Table of lattice parameter a, formation energy and minimum optical phonon frequency for crystals with the half-Heusler structure

The table lists the lattice parameter a, formation energy and minimum optical phonon frequency of 15 crystals with the half-Heusler structure, calculated with PBEsol in VASP 6.6.1. Only the chemical formula is needed for the mean atomic mass, so it is not a result of the calculations.

```
crystal  mean atomic mass (u)  a (Å)  formation energy (eV/atom)  min. optical phonon at Γ (cm⁻¹)
BaICl                   99.89  7.798                     -2.2176                            87.97
YPtAs                  119.64  6.336                     -1.1388                           123.96
TiCoAs                  60.57  5.538                     -0.9087                           258.06
HoNiSb                 115.13  6.270                     -0.8920                           152.07
HfRhBi                 163.46  6.335                     -0.6643                           137.59
TaAlPt                 134.34  6.010                     -0.6581                           182.86
GaInPt                 126.54  6.170                     -0.4789                           135.03
NbInPt                 134.27  6.197                     -0.4250                           180.98
TaInPt                 163.62  6.192                     -0.3821                           153.06
MnPtSn                 122.91  6.118                     -0.2747                           169.39
AlCuPt                  95.20  5.689                     -0.2553                           170.69
YRuBi                  132.99  6.574                     -0.2476                           114.79
InCuPt                 124.48  5.920                     -0.0895                           116.91
HgPtSi                 141.25  6.128                     -0.0104                           148.22
PtWSi                  135.67  5.880                      0.2705                           177.38
```

The highest minimum optical phonon frequency belongs to TiCoAs (258.06 cm⁻¹). The lowest belongs to BaICl (87.97 cm⁻¹). The lattice parameter a and the minimum optical phonon frequency tend to run in opposite directions: a larger lattice parameter a usually comes with a lower minimum optical phonon frequency. NbInPt does not follow this tendency: its lattice parameter a is larger than that of InCuPt (6.197 Å compared with 5.920 Å), yet its minimum optical phonon frequency is higher (180.98 cm⁻¹ compared with 116.91 cm⁻¹). Another case is HoNiSb, whose lattice parameter a (6.270 Å) is larger than that of GaInPt (6.170 Å), while its minimum optical phonon frequency (152.07 cm⁻¹) is higher than that of GaInPt (135.03 cm⁻¹).